Below are band gap on the k-point mesh and maximum atomic spin moment of 17 crystals that contain phosphorus. None of the values is measured. They were computed in VASP with r2SCAN. Structure relaxation used a different method: PBE+U. Zero stands for any gap under 0.1 eV. Mean atomic mass is derived from the formula. It is not an output of the calculations.

```
crystal     structure  mean atomic mass (u)  gap on the k-point mesh (eV)  max. spin moment of an atom (μB)
Mg2CrP2O9        Iba2                 21.90                           0.7                               2.1
Na4CoP2O8         P-1                 22.72                           1.8                               2.7
MnPO4            Pnma                 24.98                           0.6                               3.8
MnFeP2O8       Pmc2_1                 25.06                           1.0                               4.2
CoP2O4       P4_2/mbc                 26.41                           1.3                               2.7
V2CdP4O14         P-1                 26.77                           0.8                               1.9
Mn3P2O8        P2_1/c                 27.29                           3.0                               4.6
SrCr2P2O10       Fddd                 27.57                           0.0                               2.4
BaCr2P4O14        P-1                 28.06                           2.7                               2.9
Fe3PO4F3           R3                 29.05                           1.2                               3.6
Co3PO4F3           R3                 29.89                           1.9                               2.7
Fe5PO8             C2                 31.30                           0.0                               3.7
Co2SnPO7           Cm                 34.50                           0.0                               2.9
NiAg2P2O7        C2/c                 37.36                           1.1                               1.7
Cr2HgP2O8        Fddd                 38.04                           1.3                               3.6
Ni2HgP2O8        Fddd                 39.07                           1.3                               1.7
VTlPO4           C2/c                 50.04                           1.6                               2.6
```

The band gap on the k-point mesh and the mean atomic mass show no clear relation in this table.